This table holds calculated density and volume per atom for 16 crystals that contain barium. The method was PBEsol, and the program was GPAW 26.7.0. Mean atomic mass is a property of the formula, not an output of the calculations.

```json
[
  {"crystal": "BaH2", "structure": "P6_3/mmc", "density (g/cm³)": 4.758, "volume per atom (Å³)": 16.210, "mean atomic mass (u)": 46.45},
  {"crystal": "BaTiO3", "structure": "P4mm", "density (g/cm³)": 6.071, "volume per atom (Å³)": 12.756, "mean atomic mass (u)": 46.64},
  {"crystal": "BaSiCO", "structure": "P3m1", "density (g/cm³)": 5.042, "volume per atom (Å³)": 15.926, "mean atomic mass (u)": 48.36},
  {"crystal": "BaSrTiSnO6", "structure": "P4mm", "density (g/cm³)": 6.245, "volume per atom (Å³)": 12.963, "mean atomic mass (u)": 48.75},
  {"crystal": "K2BaSnO4", "structure": "C2/m", "density (g/cm³)": 4.827, "volume per atom (Å³)": 17.125, "mean atomic mass (u)": 49.78},
  {"crystal": "BaTiCO", "structure": "P3m1", "density (g/cm³)": 4.838, "volume per atom (Å³)": 18.293, "mean atomic mass (u)": 53.30},
  {"crystal": "Ba2ZrSnO6", "structure": "Fm-3m", "density (g/cm³)": 6.753, "volume per atom (Å³)": 14.277, "mean atomic mass (u)": 58.06},
  {"crystal": "Ba2VGeS6", "structure": "P-3m1", "density (g/cm³)": 4.486, "volume per atom (Å³)": 21.862, "mean atomic mass (u)": 59.06},
  {"crystal": "BaLi2Se2", "structure": "I4/mmm", "density (g/cm³)": 4.550, "volume per atom (Å³)": 22.565, "mean atomic mass (u)": 61.83},
  {"crystal": "Ba2LaTlCu2O7", "structure": "Pmm2", "density (g/cm³)": 7.433, "volume per atom (Å³)": 14.728, "mean atomic mass (u)": 65.93},
  {"crystal": "Ba3Si4", "structure": "P4_2/mnm", "density (g/cm³)": 4.155, "volume per atom (Å³)": 29.938, "mean atomic mass (u)": 74.90},
  {"crystal": "Ba2AsPBr2", "structure": "P1", "density (g/cm³)": 4.616, "volume per atom (Å³)": 32.395, "mean atomic mass (u)": 90.06},
  {"crystal": "BaZrPb2Se7", "structure": "Imma", "density (g/cm³)": 5.982, "volume per atom (Å³)": 30.176, "mean atomic mass (u)": 108.70},
  {"crystal": "BaMg2Pb2", "structure": "P4/nmm", "density (g/cm³)": 6.699, "volume per atom (Å³)": 29.764, "mean atomic mass (u)": 120.07},
  {"crystal": "BaPtP", "structure": "P2_13", "density (g/cm³)": 8.693, "volume per atom (Å³)": 23.139, "mean atomic mass (u)": 121.13},
  {"crystal": "BaPtSn", "structure": "P-6m2", "density (g/cm³)": 8.657, "volume per atom (Å³)": 28.842, "mean atomic mass (u)": 150.37}
]
```

A larger volume per atom usually goes with a higher mean atomic mass in this table. Compare BaTiCO and Ba2LaTlCu2O7. BaTiCO has the larger volume per atom, 18.293 Å³ against 14.728 Å³. Its mean atomic mass, 53.30 u, is still lower than the 65.93 u of Ba2LaTlCu2O7. Ba3Si4 and BaMg2Pb2 nearly match in volume per atom (29.938 Å³, 29.764 Å³). In mean atomic mass they are well apart (74.90 u, 120.07 u).